Calculated formation energy, density and mean nearest-neighbour distance for crystals that contain titanium

Here are 11 crystals that contain titanium together with their formation energy, density and mean nearest-neighbour distance. These values are calculated, not measured: the method is r2SCAN, and the program is VASP. The mean atomic mass listed here follows from the formula and does not depend on the calculations.

| crystal | structure | formation energy (eV/atom) | density (g/cm³) | mean nearest-neighbour distance (Å) | mean atomic mass (u) |
|---|---|---|---|---|---|
| TiTa2W2C5 | Imm2 | -0.447 | 13.065 | 2.1856 | 83.8 |
| TiTa2VC4 | P4/mmm | -0.779 | 10.107 | 2.1825 | 63.6 |
| Ti2AlPt | P3m1 | -0.479 | 8.216 | 2.6992 | 79.4 |
| Lu4Ti3O12 | R-3 | -3.630 | 8.128 | 1.9942 | 54.5 |
| Hf2TiNiSi4 | Pm | -0.549 | 7.647 | 2.4313 | 72.0 |
| HfTi5N6 | C2/m | -1.973 | 6.999 | 2.1046 | 41.8 |
| HfTi3Si2Ge2 | Pmmm | -0.462 | 6.775 | 2.6299 | 65.4 |
| HfTi2MoO8 | Pmmm | -3.112 | 6.133 | 1.9921 | 41.5 |
| TiFeO3 | R3c | -2.559 | 4.892 | 1.9285 | 30.3 |
| TiVSi4 | P2_1/m | -0.394 | 4.327 | 2.4657 | 35.2 |
| Ti4Al2CN | P-3m1 | -1.062 | 4.180 | 2.2783 | 33.9 |

The highest density in the table belongs to TiTa2W2C5 (13.065 g/cm³). The lowest belongs to Ti4Al2CN (4.180 g/cm³). As a rule, mean atomic mass and density move together in this table. A higher mean atomic mass tends to come with a higher density, though not in every case. An exception appears with Hf2TiNiSi4 and TiTa2VC4. Although Hf2TiNiSi4 has the higher mean atomic mass (72.0 u against 63.6 u), its density of 7.647 g/cm³ is lower than the 10.107 g/cm³ of TiTa2VC4. Why is Hf2TiNiSi4 less dense than TiTa2VC4 when its atoms are heavier? Its volume per atom of 15.63 Å³ is enough larger than the 10.45 Å³ of TiTa2VC4 to outweigh the extra mass. A further exception is found with HfTi3Si2Ge2 and Lu4Ti3O12. Of the two, HfTi3Si2Ge2 has the higher mean atomic mass, 65.4 u compared with 54.5 u for Lu4Ti3O12, but its density is lower, at 6.775 g/cm³ against 8.128 g/cm³. The reason HfTi3Si2Ge2 is less dense than Lu4Ti3O12, despite its heavier atoms, is the volume per atom, 16.04 Å³ for HfTi3Si2Ge2 against 11.13 Å³ for Lu4Ti3O12. The mean density is 9.117 g/cm³ for the 3 crystals that contain carbon and 6.640 g/cm³ for those that do not.